Elastic constant C12 and elastic constant C44 in crystals of four elements

What follows is a table of 14 crystals of four elements. For each, the elastic constant C12 and elastic constant C44 come from calculations with MACE-MPA-0, carried out in MACE.

| crystal | structure | C12 (GPa) | C44 (GPa) |
|---|---|---|---|
| Cs2GaAgCl6 | P-3m1 | 8.55 | 1.6 |
| GeBiSbTe4 | R3m | 28.00 | 6.9 |
| SrSc2B2O7 | R32 | 46.63 | 9.1 |
| Co2Ag5Pd2Sn3 | P3m1 | 83.60 | 14.9 |
| SrMnPbBi | I4/mmm | 21.96 | 15.3 |
| ZrZnB2O6 | R-3 | 114.66 | 47.1 |
| YScIn2O6 | P-3m1 | 140.04 | 66.1 |
| Cu2ReMoO6 | R-3 | 148.78 | 68.2 |
| VMoSiC | P3m1 | 129.17 | 75.1 |
| Mg2TiSiO6 | R3 | 134.30 | 77.1 |
| MgSc2HfO6 | R3 | 123.95 | 78.6 |
| BeCoNiGe | F-43m | 176.48 | 102.6 |
| Li2TaPO6 | R3 | 50.71 | 135.5 |
| TaNbMoC3 | I4mm | 303.62 | 149.8 |

Crystals with a higher elastic constant C12 tend to have a higher elastic constant C44 as well. One exception is YScIn2O6. Its elastic constant C12 of 140.04 GPa is higher than the 50.71 GPa of Li2TaPO6, but its elastic constant C44, at 66.1 GPa, is lower than that of Li2TaPO6, at 135.5 GPa. Another case of this kind involves Cu2ReMoO6 and MgSc2HfO6. With a higher elastic constant C12 of 148.78 GPa against 123.95 GPa for MgSc2HfO6, Cu2ReMoO6 might be expected to follow the tendency, yet its elastic constant C44 of 68.2 GPa is lower than the 78.6 GPa found for MgSc2HfO6. If we separate the 3 crystals that contain molybdenum from the rest, the mean elastic constant C12 comes to 193.86 GPa for that group and 84.44 GPa for the others.